## Computed minimum direct gap and electron affinity across films with (11-20) faces that contain arsenic

For 13 films with (11-20) faces that contain arsenic, the table gives minimum direct gap and electron affinity. The values come from r2SCAN calculations that I run in the unnamed code. Before these calculations, PBE serves to relax the crystal structures.

\begin{tabular}{lrrrr}
\hline
crystal & crystal structure & film & minimum direct gap (eV) & electron affinity (eV) \\
\hline
GaInAs2(11-20) & R3m & 4.2 Å & 2.0 & 3.605 \\
Ga5AsP4(11-20) & R3m & 7.9 Å & 1.9 & 4.038 \\
Al2AsP(11-20) & R3m & 7.9 Å & 1.8 & 4.238 \\
AlGa2In2As5(11-20) & R3m & 8.4 Å & 1.4 & 3.887 \\
Al2Ga2SbAs3(11-20) & R3m & 10.4 Å & 1.2 & 4.237 \\
GaInBAs3(11-20) & P3m1 & 7.9 Å & 1.2 & 4.123 \\
Ga2SbAs(11-20) & R3m & 8.5 Å & 1.1 & 3.946 \\
AlBAs2(11-20) & R3m & 13.0 Å & 1.1 & 4.493 \\
Ga2InSbAs2(11-20) & P3m1 & 10.7 Å & 1.0 & 4.051 \\
GaIn3As4(11-20) & R3m & 10.8 Å & 0.9 & 4.195 \\
In5As4N(11-20) & R3m & 6.3 Å & 0.8 & 4.422 \\
Ga2AsN(11-20) & R3m & 7.3 Å & 0.8 & 4.445 \\
GaInAsN(11-20) & R3m & 7.4 Å & 0.5 & 4.507 \\
\hline
\end{tabular}

I see a tendency for the electron affinity to be smaller in crystals whose minimum direct gap is larger. Compare Al2AsP(11-20) with Ga2SbAs(11-20). The minimum direct gap is 1.8 eV for Al2AsP(11-20) and 1.1 eV for Ga2SbAs(11-20). The electron affinity is 4.238 eV and 3.946 eV. So Al2AsP(11-20) has the larger minimum direct gap and yet the larger electron affinity.